Here we report the volume per atom and density for 14 crystals that contain germanium, all calculated with PBEsol using VASP. These calculations do not show whether all of these crystals can be made, and some exist only on paper.

```
crystal              volume per atom (Å³)  density (g/cm³)
ScAuGe (P4/nmm)                    21.178              8.2
HfTiGe2O6 (I4mm)                   12.808              6.1
ZrGePb2O6 (Amm2)                   13.479              8.3
NbW4MoSi8Ge4 (Amm2)                14.038              9.5
Si5Ge6Pb (P3m1)                    22.626              4.8
NaLiGe4N6 (Cm)                     11.710              4.8
Si2Ge2SnPb (Cm)                    25.886              5.6
Si5Ge3PbC3 (Pm)                    16.158              5.2
CaAuGe (P-62m)                     20.322              8.4
Ge5Pb (C2/m)                       25.678              6.1
CoNi3SiGe (P3m1)                   10.924              8.5
AlCo2SiGe (P3m1)                   12.585              6.5
Ca6SiGeO2 (Fm-3m)                  20.374              3.0
Al2Ge2O7 (C2/c)                    11.543              4.1
```

At 25.886 Å³, the volume per atom of Si2Ge2SnPb is the largest in the table. CoNi3SiGe sits at the other end with 10.924 Å³. Knowing the density of a crystal here tells little about its volume per atom. Each density follows from two numbers: the mean atomic mass in u and the volume per atom in Å³. Their ratio, multiplied by 1.6605, gives g/cm³.